Calculated distance to the site's neighbours, density of states near the Fermi level and change in volume per atom of point defects in crystals that contain tantalum

The following table covers 18 point defects in crystals that contain tantalum. The distance to the site's neighbours, density of states near the Fermi level and change in volume per atom given there were calculated in the unnamed plane-wave code with r2SCAN.

```
crystal      crystal structure                                                             defect  mean distance to neighbours (Å)  DOS within 0.4 eV of the Fermi level (states/eV per atom)  change in volume (%)
Ta                         bcc                                                            6.25% Y                             2.98                                                      1.278                   2.7
TaW                       P2/m                                         Nb-doped, cell of 32 atoms                             2.78                                                      0.727                   0.0
TiTaW2                    P2/m                                                             25% Bi                             3.03                                                      0.725                   5.9
Ta2Si                   I4/mcm                                         Pt-doped, cell of 24 atoms                             2.65                                                      0.546                   1.4
Zr2TaNb5N5                Pmm2                                         Sn-doped, cell of 26 atoms                             2.33                                                      0.538                   1.6
TaMoN2                   P-3m1                                          V-doped, cell of 32 atoms                             2.15                                                      0.410                  -0.7
Ta2VC3                    Immm                                         Mo-doped, cell of 30 atoms                             2.21                                                      0.396                  -0.3
TiTa3C3                    R3m                                         Nb-doped, cell of 28 atoms                             2.25                                                      0.383                   0.1
TaWC                      P3m1                                          O-doped, cell of 27 atoms                             2.24                                                      0.382                   0.3
TiTa2CN2                    Pm                                                            16.7% B                             2.23                                                      0.380                   0.6
Ta2SiGe                   Pmm2                                         Ga-doped, cell of 32 atoms                             2.89                                                      0.350                   0.2
Ta2GaC                P6_3/mmc                                          W-doped, cell of 32 atoms                             2.15                                                      0.346                  -0.4
TaWN2                     Pmm2                                                            8.33% C                             2.19                                                      0.342                   0.2
Ta4NbC4                   I4/m                                          S-doped, cell of 36 atoms                             2.42                                                      0.338                   2.2
Ti3Ta3Al2C4               P3m1                                                           16.7% Ag                             2.45                                                      0.329                   0.9
Ta3NbC4                   Cmmm                                         Mo-doped, cell of 32 atoms                             2.23                                                      0.316                  -0.3
TaNb2C3                   Immm  Bi-doped, +2% biaxial strain in the (001) plane, cell of 30 atoms                             2.35                                                      0.293                   1.4
ZrHf2Ta3N6                P3m1                                                           8.33% Nb                             2.24                                                      0.289                   0.1
```

- The distance to the site's neighbours and the change in volume per atom tend to rise together: crystals with a larger distance to the site's neighbours mostly show a larger change in volume per atom.
- For Nb-doped TaW and TiTa2CN2 with 16.7% B the tendency is reversed. The distance to the site's neighbours is 2.78 Å for Nb-doped TaW and 2.23 Å for TiTa2CN2 with 16.7% B, while the change in volume per atom is 0.0 % and 0.6 %, so that the change in volume per atom of Nb-doped TaW is smaller despite its larger distance to the site's neighbours.
- At 5.9 %, the change in volume per atom of TiTaW2 with 25% Bi is the largest in the table. That of V-doped TaMoN2, at -0.7 %, is the smallest.